### Net spin moment per atom and volume per atom for a set of crystals of space group Immm

For 10 crystals of space group Immm, the net spin moment per atom and volume per atom were computed with PBE, using VASP 6.6.1. The results are given in the table. The mean atomic mass is included for reference. It is fixed by the formula, not computed.

| crystal | net moment per atom (μB) | volume per atom (Å³) | mean atomic mass (u) |
|---|---|---|---|
| Ba3MnAg10 | 0.0 | 25.0 | 110 |
| Y3Ni4Ge4 | 0.0 | 16.9 | 72 |
| Sc6Mn6Ga16Os | 0.3 | 16.5 | 66 |
| ZrTa2Mn3Si6 | 0.3 | 13.8 | 66 |
| YCrCo4 | 1.1 | 13.9 | 63 |
| Y3Ni4Si4 | 0.0 | 16.0 | 56 |
| Y5Fe4Si6 | 0.5 | 18.0 | 56 |
| ZrFeSi2 | 0.0 | 14.3 | 51 |
| ZrAl6Fe6 | 0.8 | 13.7 | 45 |
| V3SnO8 | 0.2 | 10.7 | 33 |

The volume per atom and the mean atomic mass tend to go together in this table: a larger volume per atom usually comes with a higher mean atomic mass. Compare Y3Ni4Si4 with ZrTa2Mn3Si6. Although Y3Ni4Si4 has the larger volume per atom (16.0 Å³ versus 13.8 Å³), its mean atomic mass of 56 u is lower than the 66 u of ZrTa2Mn3Si6. If we separate out the 3 crystals that contain manganese, their mean volume per atom comes to 18.4 Å³, against 14.8 Å³ for the rest. The volume per atom is largest for Ba3MnAg10 (25.0 Å³) and smallest for V3SnO8 (10.7 Å³). The volumes here come from PBE, which usually gives them slightly larger than measured. The densities are therefore slightly too low.